The table lists the band gaps of 10 crystals of space group Pm, calculated with r2SCAN in GPAW. Before these calculations, the structures were relaxed with a different method, rev-vdW-DF2. The mean atomic mass requires no calculation beyond the formula, so it is not a computed result.

| crystal | band gap (eV) | mean atomic mass (u) |
|---|---|---|
| Pt2Mo2Te3Se4S | 0.0 | 109 |
| Mo4Te3Se3O2 | 0.0 | 86 |
| Cd4Te2SeS | 0.0 | 102 |
| WMo3O12 | 1.6 | 41 |
| Ge3SnSe4 | 0.7 | 82 |
| Nb4Te7Se | 0.0 | 112 |
| Pb8Te2Se5S | 0.5 | 146 |
| WMo3Te2S6 | 0.9 | 77 |
| TaMoTe4 | 0.0 | 131 |
| Ge3SnS4 | 1.1 | 58 |

Of the crystals listed, 7 contain tellurium. Their mean band gap is 0.2 eV, while that of the others is 1.1 eV. There is a tendency for the band gap to be smaller where the mean atomic mass is higher. Pb8Te2Se5S and Pt2Mo2Te3Se4S go against this tendency. The mean atomic mass of Pb8Te2Se5S is higher (146 u against 109 u), while its band gap is larger: 0.5 eV against 0.0 eV.